# Computed values of ionisation energy, surface energy, band gap and electron affinity in films with (11-20) faces

CP2K 2026.2 was used with PBEsol to calculate ionisation energy, surface energy, band gap and electron affinity. The calculations cover 7 films with (11-20) faces. The table below gives the results.

```
crystal,crystal structure,film,ionisation energy (eV),surface energy (J/m²),band gap (eV),electron affinity (eV)
LaAlO3(11-20),R-3c,8.0 Å,6.279,1.46,3.71,2.6
CdSe(11-20),wurtzite,6.5 Å,5.793,0.32,1.77,4.0
LiYS2(11-20),R-3m,7.7 Å,5.148,0.97,2.14,3.0
Ge4SnTe2S3(11-20),R3m,8.1 Å,4.809,0.30,0.83,4.0
GeSnTeSe(11-20),R3m,4.2 Å,4.631,0.28,0.75,3.9
CsInO2(11-20),P6_3/mmc,6.8 Å,4.184,0.37,2.10,2.1
AlWN2(11-20),P3m1,5.9 Å,3.900,1.52,0.33,3.6
```

In this table, a higher ionisation energy tends to go with a larger band gap. The tendency has exceptions. Compare Ge4SnTe2S3(11-20) with CsInO2(11-20). The ionisation energy is 4.809 eV for Ge4SnTe2S3(11-20) and 4.184 eV for CsInO2(11-20), so it is higher for Ge4SnTe2S3(11-20). The band gap is 0.83 eV for Ge4SnTe2S3(11-20) and 2.10 eV for CsInO2(11-20), which is smaller for Ge4SnTe2S3(11-20). For LaAlO3(11-20), the band gap is 3.71 eV. No other crystal in the table reaches this value. At the other end, AlWN2(11-20) has the smallest band gap, 0.33 eV.